## Films with (110) faces that contain silicon: surface energy and mean nearest-neighbour distance

This page collects 19 films with (110) faces that contain silicon together with their surface energy and mean nearest-neighbour distance, which we calculated with PET-MAD-S 1.6 using UPET.

```
crystal,crystal structure,film,surface energy (J/m²),mean nearest-neighbour distance (Å)
CuSi2N3(110),Cmc2_1,4.7 Å,1.67,1.71
In2Si2O7(110),C2/m,5.2 Å,1.09,1.72
SiO2(110),rutile,11.8 Å,1.33,1.72
MgSiN2(110),I-42d,6.5 Å,2.19,1.77
K2SiF6(110),Fm-3m,5.7 Å,0.25,1.92
Cs2SiF6(110),Fm-3m,12.5 Å,0.21,2.00
BSi2As(110),I-42d,7.2 Å,1.56,2.03
CoSi2(110),fluorite,3.8 Å,1.80,2.25
W2MoSi6(110),Fmmm,5.9 Å,2.52,2.43
TiSiGe(110),F222,6.4 Å,1.62,2.47
TiTaSi4(110),C2/m,6.8 Å,2.17,2.47
TiNbSi4(110),F222,8.3 Å,2.58,2.48
HfTiSi4(110),F222,8.4 Å,2.29,2.51
Pd2SiGe(110),P4/mmm,4.3 Å,0.78,2.52
LaPt2Si2(110),P4/nmm,4.3 Å,1.28,2.52
Ti2SiGe(110),P2/m,9.1 Å,1.33,2.57
WSiGe(110),I4mm,7.0 Å,1.81,2.57
HfSiTe4(110),Cmc2_1,7.6 Å,0.61,2.67
YAlSi(110),Cmcm,7.4 Å,1.57,2.69
```

Looking at the mean nearest-neighbour distance, the values span from 1.71 Å for CuSi2N3(110) to 2.69 Å for YAlSi(110). In this table the mean nearest-neighbour distance and the surface energy show no clear relation to each other. A similar mean nearest-neighbour distance does not guarantee a similar surface energy, as HfTiSi4(110) and Pd2SiGe(110) show. Their mean nearest-neighbour distance values are 2.51 Å and 2.52 Å, but their surface energy values are 2.29 J/m² and 0.78 J/m².